Results for films with (010) faces: work function, density of states near the Fermi level and mean nearest-neighbour distance

We calculate the work function, density of states near the Fermi level and mean nearest-neighbour distance of 10 films with (010) faces with PW91, using SIESTA, and collect the values in the table below.

```
crystal          crystal structure                    film  work function (eV)  DOS within 0.2 eV of the Fermi level (states/eV per atom)  mean nearest-neighbour distance (Å)
V3Ga(010)                     Cmmm                   6.2 Å               4.239                                                      1.226                                2.575
AlMo3(010)                    Immm                   6.6 Å               4.511                                                      0.919                                2.654
Ti2TaSi2Ge(010)                  –  8 Å, Ta at the surface               3.195                                                      0.727                                2.522
Ti2Si2GeSn(010)                  –  8 Å, Sn at the surface               4.234                                                      0.645                                2.562
TiPdSi2(010)                Pmn2_1                  11.8 Å               4.593                                                      0.628                                2.520
YPt(010)                      Pnma                   6.7 Å               3.243                                                      0.559                                2.851
NiIrGe2(010)                P2_1/m                   5.4 Å               4.537                                                      0.530                                2.418
PtIrSi2(010)                P2_1/m                   3.5 Å               4.765                                                      0.507                                2.387
RuWO4(010)                    Cmmm                  13.7 Å               5.144                                                      0.492                                1.962
CoAuSi2(010)                Pmn2_1                  11.0 Å               4.628                                                      0.376                                2.356
```

The density of states near the Fermi level ranges from 0.376 states/eV per atom for CoAuSi2(010) to 1.226 states/eV per atom for V3Ga(010). In general, the density of states near the Fermi level rises with the mean nearest-neighbour distance, although not in every case. Counter to this tendency, the density of states near the Fermi level of YPt(010) (0.559 states/eV per atom) is lower than that of Ti2TaSi2Ge(010) (0.727 states/eV per atom), even though the mean nearest-neighbour distance of YPt(010) is larger (2.851 Å vs 2.522 Å). For V3Ga(010) and Ti2Si2GeSn(010), the density of states near the Fermi level differs clearly (1.226 states/eV per atom and 0.645 states/eV per atom), although the mean nearest-neighbour distance is nearly the same (2.575 Å and 2.562 Å).